Shear modulus, transverse speed of sound and density of crystals of space group Cmcm

The table below lists the shear modulus, transverse speed of sound and density of 7 crystals of space group Cmcm, all calculated with r2SCAN in the unnamed code.

```
crystal   shear modulus (GPa)  transverse speed of sound (km/s)  density (g/cm³)
ZrTiGe                   68.7                              3.29            6.368
Zr2HfAlN                 98.9                              3.57            7.752
ZrAl2O5                  77.4                              4.30            4.193
TiAl2O5                 104.8                              5.31            3.720
Al2SiO5                 128.7                              5.93            3.657
NiB                     122.2                              4.09            7.307
ThAu                     23.6                              1.31           13.652
```

As a rule, the transverse speed of sound falls as the density rises in this table. The tendency has exceptions, among them Zr2HfAlN and ZrTiGe. Although the density of Zr2HfAlN is higher, at 7.752 g/cm³ against 6.368 g/cm³, its transverse speed of sound is higher: 3.57 km/s against 3.29 km/s. Looking at density alone, ThAu leads with 13.652 g/cm³, and Al2SiO5 trails with 3.657 g/cm³.